## Calculated net spin moment per atom and density of states near the Fermi level for films that contain iron

The table below lists the net spin moment per atom and density of states near the Fermi level of 13 films that contain iron, all calculated with WC in SIESTA. The crystal structures were relaxed beforehand with PBEsol.

| crystal | crystal structure | film | net moment per atom (μB) | DOS within 0.2 eV of the Fermi level (states/eV per atom) |
|---|---|---|---|---|
| FeCo2Ni(100) | I-4m2 | 5.2 Å | 1.7 | 1.11 |
| FePt(110) | P4/mmm | 7.6 Å | 1.7 | 1.06 |
| Ta2Fe7(001) | – | 13 Å, Ta at the surface | 1.7 | 0.97 |
| Fe3Pt(111) | Cu3Au type | 8.5 Å | 2.2 | 1.14 |
| Fe3Sn(0001) | P6_3/mmc | 8.5 Å | 1.7 | 0.81 |
| AlFeCo2(110) | Heusler | 8.0 Å | 1.2 | 0.71 |
| Fe2O3(0001) | R-3c | 6.6 Å | 0.9 | 0.72 |
| Fe2Ni3Pt(110) | P4/mmm | 5.4 Å | 1.4 | 1.21 |
| MnFeNi(100) | I4mm | 3.6 Å | 2.3 | 1.17 |
| FeCoNi(100) | I4mm | 3.7 Å | 1.8 | 1.17 |
| Al3Fe2(001) | I4/mmm | 21.4 Å | 0.0 | 0.84 |
| Fe3NiP2(100) | Pmn2_1 | 3.5 Å | 1.1 | 0.86 |
| Fe2MoB4(001) | Immm | 6.3 Å | 0.5 | 0.50 |

Of all the entries, Fe2Ni3Pt(110) comes out with the highest density of states near the Fermi level (1.21 states/eV per atom) and Fe2MoB4(001) with the lowest density of states near the Fermi level (0.50 states/eV per atom). On the whole, crystals with a higher density of states near the Fermi level also have a larger net spin moment per atom, though the trend is not strict. This does not hold for Fe2Ni3Pt(110) and Fe3Pt(111). The density of states near the Fermi level of Fe2Ni3Pt(110) is higher (1.21 states/eV per atom against 1.14 states/eV per atom), but its net spin moment per atom of 1.4 μB is smaller than the 2.2 μB of Fe3Pt(111). Another counter-example: although Al3Fe2(001) has a higher density of states near the Fermi level than AlFeCo2(110) (0.84 states/eV per atom and 0.71 states/eV per atom respectively), its net spin moment per atom is smaller, at 0.0 μB compared with 1.2 μB. Of the crystals in the table, 5 contain nickel. Their mean density of states near the Fermi level is 1.10 states/eV per atom, while that of the others is 0.84 states/eV per atom.